Using VASP at the mBJ level, we obtained the band gaps of 7 crystals that contain molybdenum, as listed below. Prior to these calculations, all structures were relaxed with rev-vdW-DF2. Only the mean atomic mass is derived from the formula, not from the calculations.

| crystal | band gap (eV) | mean atomic mass (u) |
|---|---|---|
| WMoTe3S (P3m1) | 0.60 | 116 |
| MoSe2 (P6_3/mmc) | 1.03 | 85 |
| WMo3Se8 (Imm2) | 1.04 | 92 |
| W3MoSe8 (Pmm2) | 1.09 | 107 |
| WMo3S8 (Imm2) | 1.13 | 61 |
| MoS2 (P6_3/mmc) | 1.13 | 53 |
| MoO3 (P2_1/m) | 2.37 | 36 |

The band gap ranges from 0.60 eV for WMoTe3S to 2.37 eV for MoO3. There is a clear tendency for the band gap to be smaller in crystals whose mean atomic mass is higher. Exceptions do occur. W3MoSe8 has a higher mean atomic mass than MoSe2 (107 u against 85 u), yet its band gap is larger (1.09 eV against 1.03 eV).